**Point defects in crystals that contain rubidium: outward shift of the neighbours, maximum shift of a host atom and defect formation energy**

For each of 10 point defects in crystals that contain rubidium, the table gives outward shift of the neighbours, maximum shift of a host atom and defect formation energy. The values come from calculations with PBE, carried out in VASP 6.6.1.

| crystal | crystal structure | defect | mean outward shift of neighbours (Å) | max. shift of a host atom (Å) | defect formation energy (eV) |
|---|---|---|---|---|---|
| Rb | P-1 | Rb vacancy (site 1 of 8), cell of 23 atoms | -0.144 | 0.47 | 0.216 |
| Rb6AsP | P-6m2 | Rb vacancy (next to 3 As, 1 P and 7 Rb), cell of 23 atoms | -0.207 | 0.76 | 0.505 |
| Rb4VS4 | P-43m | V vacancy, cell of 35 atoms | 0.854 | 0.85 | 1.492 |
| RbLiCu2Te2 | P-3m1 | Te-on-Cu antisite, cell of 24 atoms | -0.023 | 0.48 | 1.527 |
| Rb2WCl6 | Fm-3m | W vacancy, cell of 35 atoms | 0.583 | 0.65 | 2.347 |
| Rb4TeS | R-3m | S vacancy, cell of 23 atoms | 0.156 | 0.20 | 3.570 |
| RbI | rock salt | I vacancy, cell of 31 atoms | -0.007 | 0.01 | 3.619 |
| RbLuSe2 | R-3m | Se vacancy, cell of 27 atoms | -0.008 | 0.06 | 4.540 |
| RbF | P6_3/mmc | F vacancy, cell of 31 atoms | 0.111 | 0.12 | 5.801 |
| RbLuO2 | R-3m | Lu vacancy, cell of 27 atoms | 0.364 | 0.37 | 11.631 |

The Rb vacancy in Rb has the lowest defect formation energy in the table, at 0.216 eV. The highest defect formation energy, 11.631 eV, is found for the Lu vacancy in RbLuO2. Where the maximum shift of a host atom is larger, the defect formation energy is mostly lower. Against the trend, the Lu vacancy in RbLuO2, although its maximum shift of a host atom (0.37 Å) is larger than that of the I vacancy in RbI (0.01 Å), has a defect formation energy of 11.631 eV, which is higher than the 3.619 eV of the I vacancy in RbI. The V vacancy in Rb4VS4 and the Rb vacancy in Rb also depart from the tendency. The V vacancy in Rb4VS4 has the larger maximum shift of a host atom (0.85 Å vs. 0.47 Å) but the higher defect formation energy (1.492 eV vs. 0.216 eV).

Neutral defects only. The reference for exchanged atoms is the pure elements.